We calculated the density of states near the Fermi level and formation energy of 12 crystals that contain ruthenium with PBEsol as implemented in VASP 6.6.1, and the table that follows reports the values obtained. The mean atomic mass listed for each crystal follows from its formula alone and does not come from the calculations.

| crystal | mean atomic mass (u) | DOS within 0.2 eV of the Fermi level (states/eV per atom) | formation energy (eV/atom) |
|---|---|---|---|
| Al4CuRu (I422) | 45.4 | 0.50 | -0.32 |
| HfCrRuN3 (I4mm) | 62.3 | 0.44 | -0.68 |
| Ti2TaNbRu4 (P4/mmm) | 96.7 | 0.71 | -0.50 |
| CoRu6Mo3 (P3m1) | 95.3 | 0.98 | 0.11 |
| NbCoRuMo (Pmmm) | 87.2 | 1.07 | -0.03 |
| RuMoSi4 (P4/mmm) | 51.6 | 0.31 | -0.28 |
| YRuBi (half-Heusler) | 133.0 | 1.28 | -0.25 |
| Al2RhRu (Heusler) | 64.5 | 0.29 | -0.91 |
| CaRu2PbO6 (R3m) | 54.5 | 0.51 | -1.41 |
| Al2CoRu (I4/mmm) | 53.5 | 0.51 | -0.64 |
| NiCuRu (Imm2) | 74.4 | 1.49 | 0.24 |
| Al4NiIr2Ru (R-3m) | 81.5 | 0.46 | -0.83 |

Of all the crystals listed, NiCuRu shows the highest formation energy (0.24 eV/atom) and CaRu2PbO6 the lowest (-1.41 eV/atom). The density of states near the Fermi level and the formation energy broadly rise together: crystals whose density of states near the Fermi level is higher usually also have a higher formation energy. An exception to the trend appears when CaRu2PbO6 is compared with RuMoSi4. The density of states near the Fermi level of CaRu2PbO6, 0.51 states/eV per atom, is higher than that of RuMoSi4, 0.31 states/eV per atom, and still its formation energy is lower, -1.41 eV/atom against -0.28 eV/atom. Averaged over the 3 crystals that contain molybdenum, the formation energy comes to -0.07 eV/atom, compared with -0.59 eV/atom for the others.